We calculated the volume per atom and density of 7 crystals of space group R3 that contain antimony using PBE as implemented in CP2K 2026.2, and the results are collected in the following table. The mean atomic mass requires no calculation, as it is fixed by the chemical formula.

```
crystal,mean atomic mass (u),volume per atom (Å³),density (g/cm³)
K6NbSbSe8,67.56,34.04,3.30
Pt4Bi7Sb,197.08,26.50,12.35
AlGa7Sb2As6,75.51,23.47,5.34
Zr3Nb3SnSb,99.11,20.72,7.94
Hf3Nb3SnSb,131.83,20.37,10.75
Ti3Nb3SnSb,82.85,18.50,7.44
Lu2InSbO6,68.25,14.34,7.90
```

Within this table, the density and the volume per atom show no clear relation to each other. The density equals the mean atomic mass divided by the volume per atom. With the mass in u and the volume in Å³, multiplying the quotient by 1.6605 gives the density in g/cm³. The series Ti3Nb3SnSb 18.50 Å³, Zr3Nb3SnSb 20.72 Å³, Hf3Nb3SnSb 20.37 Å³ shows a volume per atom that rises at some steps down the group and falls at others.